### Crystals of space group I-4m2 that contain oxygen compared by elastic constant C11 and elastic constant C12

Calculations with MACE-MPA-0 in MACE supplied the elastic constant C11 and elastic constant C12 for the 7 crystals of space group I-4m2 that contain oxygen listed here.

```
crystal    C11 (GPa)  C12 (GPa)
ZrNbSi2O8      335.7         74
TaInSi2O8      365.4         94
ScNbSi2O8      339.4         72
LaNbSi2O8      268.1         47
ZrNbGe2O8      327.2         66
CaZn2O3        164.9         66
YNbSi2O8       316.8         61
```

Among these crystals, TaInSi2O8 has the highest elastic constant C12, at 94 GPa, and LaNbSi2O8 the lowest, at 47 GPa. Read row by row, the table suggests that the elastic constant C11 mostly follows the elastic constant C12 upward. The trend fails for CaZn2O3 against YNbSi2O8: CaZn2O3 leads in elastic constant C12 (66 GPa against 61 GPa), but its elastic constant C11 is lower (164.9 GPa against 316.8 GPa). In the series ScNbSi2O8 72 GPa, YNbSi2O8 61 GPa, LaNbSi2O8 47 GPa, only one element changes, moving down a group of the periodic table, and the elastic constant C12 falls at every step.